Crystals with the wurtzite structure: density, volume per atom and lattice parameter c

The 6 crystals with the wurtzite structure in the table below are compared by their density, volume per atom and lattice parameter c. Every entry is a calculated value, obtained with r2SCAN+SOC as implemented in VASP.

```
crystal	density (g/cm³)	volume per atom (Å³)	c (Å)
InSb	5.571	35.3	7.617
SiSn	4.459	27.3	7.002
InAs	5.533	28.5	7.082
MgTe	3.736	33.8	7.453
SiGe	3.909	21.4	6.460
MgO	2.851	11.7	5.025
```

The largest lattice parameter c in the table belongs to InSb (7.617 Å), the smallest to MgO (5.025 Å). The sequence of crystals by lattice parameter c matches the sequence by volume per atom in every position.